We report the effective hole mass, effective electron mass and minimum direct gap of 11 crystals that contain boron, calculated at the PBEsol level with SIESTA. The mean atomic mass comes from the formula alone and needs no calculation.

| crystal | structure | hole mass (mₑ) | mean atomic mass (u) | electron mass (mₑ) | minimum direct gap (eV) |
|---|---|---|---|---|---|
| Al3BN4 | C2/m | 0.9 | 18.5 | 0.957 | 3.19 |
| Al2GaBN4 | I-4 | 0.6 | 23.8 | 0.460 | 2.99 |
| Al2InBN4 | P-42m | 0.5 | 29.5 | 0.277 | 2.06 |
| B5SbAs4 | R3m | 0.3 | 47.5 | 0.290 | 1.80 |
| AlB2As2P | P3m1 | 0.3 | 38.2 | 0.358 | 1.65 |
| InBN2 | P-4m2 | 0.3 | 38.4 | 0.173 | 0.92 |
| AlGaBP3 | Imm2 | 0.3 | 33.4 | 0.331 | 0.70 |
| Al2BAsP2 | I-4m2 | 0.3 | 33.6 | 0.309 | 0.70 |
| AlB3P4 | Cm | 0.3 | 22.9 | 0.364 | 0.68 |
| InB3P4 | I-42m | 0.3 | 33.9 | 0.281 | 0.53 |
| In5B3N8 | Cmm2 | 0.2 | 44.9 | 0.123 | 0.53 |

As a general tendency, the effective hole mass is larger in crystals whose minimum direct gap is larger. For the 5 crystals that contain phosphorus, the minimum direct gap averages 0.85 eV. The other crystals average 1.92 eV.